Values of elastic constant C12, elastic constant C13 and shear modulus for crystals of four elements

The table lists 7 crystals of four elements together with their elastic constant C12, elastic constant C13 and shear modulus. All values were calculated with PET-OMat-S in UPET.

\begin{tabular}{lrrrr}
\hline
crystal & structure & C12 (GPa) & C13 (GPa) & shear modulus (GPa) \\
\hline
Ta2NbV3N6 & P-6 & 222.52 & 167 & 157 \\
NiPd2WSi2 & P3m1 & 212.47 & 104 & 23 \\
Zr3CrMo4N8 & P3m1 & 135.46 & 215 & 142 \\
La2MnCoO6 & R-3 & 129.25 & 96 & 61 \\
Co2PdRuSi8 & R3m & 105.27 & 122 & 43 \\
LaMnBiAs & I4/mmm & 49.24 & 36 & 39 \\
ZnBe3Se2S2 & R3m & 41.30 & 34 & 49 \\
\hline
\end{tabular}

The elastic constant C13 is highest for Zr3CrMo4N8 (215 GPa) and lowest for ZnBe3Se2S2 (34 GPa). Sorting the rows by elastic constant C12 reveals a pattern. Crystals whose elastic constant C12 is higher tend to have an elastic constant C13 that is higher, though not in every case. Not every pair fits. Compare Ta2NbV3N6 (elastic constant C12 222.52 GPa, elastic constant C13 167 GPa) with Zr3CrMo4N8 (elastic constant C12 135.46 GPa, elastic constant C13 215 GPa). The elastic constant C12 is higher for Ta2NbV3N6, and yet the elastic constant C13 is lower.